# Data set: density, net spin moment per atom and mean nearest-neighbour distance of crystals that contain iron

The table below gives calculated density, net spin moment per atom and mean nearest-neighbour distance for 6 crystals that contain iron, obtained with PBEsol as implemented in GPAW. Mean atomic masses are included for reference and are derived from the formulae, not from the calculations.

| crystal | density (g/cm³) | net moment per atom (μB) | mean atomic mass (u) | mean nearest-neighbour distance (Å) |
|---|---|---|---|---|
| FeB2 (P6/mmm) | 6.03 | 0.212 | 25.82 | 1.90 |
| MgFeO3 (R-3) | 4.49 | 0.400 | 25.63 | 1.90 |
| MnFeB2 (Pmc2_1) | 6.87 | 0.773 | 33.10 | 1.97 |
| FeNi (CsCl type) | 8.54 | 1.714 | 57.27 | 2.44 |
| MnFeNi6 (P4/mmm) | 8.92 | 1.203 | 57.87 | 2.47 |
| FeCo2Cu (P4/mmm) | 9.01 | 1.480 | 59.31 | 2.48 |

The values of net spin moment per atom span from 0.212 μB (FeB2) up to 1.714 μB (FeNi). On the whole, mean nearest-neighbour distance and net spin moment per atom rise together: where the mean nearest-neighbour distance is larger, the net spin moment per atom tends to be larger as well. MnFeNi6 and FeNi go against this tendency. The mean nearest-neighbour distance of MnFeNi6 is larger (2.47 Å compared with 2.44 Å), but its net spin moment per atom, at 1.203 μB, is smaller than the 1.714 μB of FeNi.